# Films that contain lithium and their electron affinity and minimum direct gap

We calculated the electron affinity and minimum direct gap of 11 films that contain lithium with PBEsol, using VASP, and the results are collected in the table.

| crystal | crystal structure | film | electron affinity (eV) | minimum direct gap (eV) |
|---|---|---|---|---|
| Li2ZnGeO4(010) | C2/m | 7.3 Å | 3.591 | 2.31 |
| LiAg2BrCl2(11-20) | P3m1 | 7.7 Å | 4.073 | 2.21 |
| KNaLi2Te2(110) | Pmma | 4.6 Å | 1.832 | 2.14 |
| NaLiS2(010) | C2/m | 4.6 Å | 3.360 | 2.07 |
| Li2AlAuAs2(11-20) | R3m | 4.3 Å | 2.852 | 1.80 |
| Li2Ga2Se3S(010) | Cm | 5.9 Å | 4.275 | 1.53 |
| Li3N(10-10) | P6/mmm | 9.4 Å | 1.941 | 1.14 |
| LiGaPb2O6(10-10) | P-31m | 9.3 Å | 5.804 | 0.78 |
| LiInSn(110) | half-Heusler | 4.7 Å | 3.452 | 0.65 |
| Li2CdGe2Sn(11-20) | R3m | 4.5 Å | 3.615 | 0.42 |
| Li9BiSb2(001) | Immm | 6.9 Å | 3.578 | 0.40 |

Between the electron affinity and the minimum direct gap there is no clear relation in this table. A close match in electron affinity does not guarantee one in minimum direct gap. Li2ZnGeO4(010) and Li9BiSb2(001), at 3.591 eV and 3.578 eV, have minimum direct gaps of 2.31 eV and 0.40 eV.